# Crystals that contain aluminium, calculated formation energy, density and mean nearest-neighbour distance

For 12 crystals that contain aluminium, the formation energy, density and mean nearest-neighbour distance were calculated with PBEsol. The calculations were run in VASP 6.6.1, and the results are collected in the table.

```
crystal         structure  formation energy (eV/atom)  density (g/cm³)  mean nearest-neighbour distance (Å)
GaAl3N4            P6_3mc                     -1.2938              4.0                                 1.90
Al2GaN3            P6_3mc                     -1.2162              4.3                                 1.90
ScAl3O6               R32                     -3.1942              3.9                                 1.91
AlGaHg2O4           P-3m1                     -1.5728              9.3                                 2.06
Y4AlN5             I4/mmm                     -1.6106              5.6                                 2.24
AlCuRu       half-Heusler                      0.2526              7.2                                 2.43
Zr4Al2CO            P-31m                     -1.1523              5.7                                 2.44
MnAl5Co2Ni2        P4/mmm                     -0.5695              6.0                                 2.46
Al3In2Sb4N            R3m                      0.0699              4.9                                 2.50
Al2GaIn5As8            Pm                     -0.2495              5.2                                 2.52
YVAl6                Cmmm                     -0.2513              3.8                                 2.73
TiAl                 Pmma                     -0.3717              3.9                                 2.77
```

The formation energy of AlCuRu, 0.2526 eV/atom, is the highest value in the table. At the other end, -3.1942 eV/atom is obtained for ScAl3O6. When the crystals are compared by mean nearest-neighbour distance, those with the larger values are mostly found to have a higher formation energy too. An exception is found for TiAl and AlCuRu: the mean nearest-neighbour distance of TiAl is larger (2.77 Å against 2.43 Å), yet its formation energy is lower (-0.3717 eV/atom against 0.2526 eV/atom).